### Formation energy and volume per atom of crystals that contain gallium

The formation energy and volume per atom shown here for 8 crystals that contain gallium were obtained by calculation, with MACE-MPA-0 as the method and MACE as the program. The mean atomic mass is not a calculated result. It follows directly from the formula.

| crystal | formation energy (eV/atom) | mean atomic mass (u) | volume per atom (Å³) |
|---|---|---|---|
| Sc3AlGaBN6 (Cm) | -1.18 | 27.2 | 11.74 |
| Na2Ga2SiGe3O12 (P1) | -2.09 | 31.2 | 11.73 |
| ScGa2InO6 (R3) | -2.31 | 39.5 | 11.21 |
| BeGaCo2 (Heusler) | -0.30 | 49.2 | 10.43 |
| Ga6As3P2N (P3m1) | -0.26 | 59.9 | 20.72 |
| Ga2AsP (Ima2) | -0.39 | 61.3 | 22.21 |
| GaCuSe2 (P6_3/mmc) | -0.22 | 72.8 | 23.42 |
| GaTl3S4 (I422) | -0.13 | 101.4 | 26.00 |

No crystal in the table exceeds GaTl3S4 in volume per atom, which reaches 26.00 Å³ there, and none falls below BeGaCo2, at 10.43 Å³. There is a tendency here: where the mean atomic mass is higher, the volume per atom is mostly larger as well. One exception is BeGaCo2 compared with Sc3AlGaBN6. Although the mean atomic mass of BeGaCo2 is higher, at 49.2 u against 27.2 u, its volume per atom of 10.43 Å³ is smaller than the 11.74 Å³ of Sc3AlGaBN6.